Table of distance to the site's neighbours and change in volume per atom for point defects in crystals that contain cobalt

Here we look at 8 point defects in crystals that contain cobalt. Their distance to the site's neighbours and change in volume per atom were calculated with rSCAN in GPAW and are given in the table.

| crystal | crystal structure | defect | mean distance to neighbours (Å) | change in volume (%) |
|---|---|---|---|---|
| CoCu5 | P-3m1 | 20% Pd | 2.624 | 6.79 |
| Co3S4 | Fd-3m | 12.5% Te | 2.462 | 4.48 |
| Co4SiGe3 | R3 | 25% Zn, +1% biaxial strain in the (0001) plane | 2.660 | 3.98 |
| VCoSi | half-Heusler | 25% Ti | 2.400 | 2.06 |
| CoP3 | Im-3 | Ir-doped, cell of 32 atoms | 2.320 | 1.99 |
| Co2PdPtSi2 | P-4m2 | 25% Cu | 2.378 | 1.54 |
| MnCo2 | CdI2 type | Ni-doped, cell of 27 atoms | 2.437 | -0.07 |
| ScCo3B2 | P6/mmm | 25% C | 1.976 | -1.27 |

On the whole, the change in volume per atom goes up with the distance to the site's neighbours: where the distance to the site's neighbours is larger, the change in volume per atom tends to be larger too. The tendency does not hold everywhere. Compare Ni-doped MnCo2 and Ir-doped CoP3: the distance to the site's neighbours is 2.437 Å for Ni-doped MnCo2 and 2.320 Å for Ir-doped CoP3, while the change in volume per atom is -0.07 % for Ni-doped MnCo2 and 1.99 % for Ir-doped CoP3, so the change in volume per atom of Ni-doped MnCo2 is smaller. CoCu5 with 20% Pd has the largest change in volume per atom here, 6.79 %, while ScCo3B2 with 25% C has the smallest change in volume per atom, -1.27 %.